This section collects the elastic constant C13 and transverse speed of sound of 10 crystals that contain cobalt. Every value was obtained from PBEsol calculations carried out in the unnamed plane-wave code.

| crystal | structure | C13 (GPa) | transverse speed of sound (km/s) |
|---|---|---|---|
| TiNbCo6 | P-6m2 | 146 | 3.682 |
| Al3Co | P6_3/mmc | 42 | 4.054 |
| LiCoO2 | R-3m | 73 | 4.188 |
| TiAlCoRh | P4mm | 153 | 3.114 |
| Nb2CoNi2Si4 | P3m1 | 141 | 3.053 |
| Al3Co2Ag | P4/mmm | 129 | 3.197 |
| Ti3Co4Rh | R-3m | 136 | 2.705 |
| NbAlCoRh | P4mm | 168 | 3.442 |
| Ti2Co3Ir3 | R-3m | 140 | 3.290 |
| AlCoCu | I4mm | 153 | 3.358 |

Within this set, the elastic constant C13 of a crystal gives little indication of its transverse speed of sound.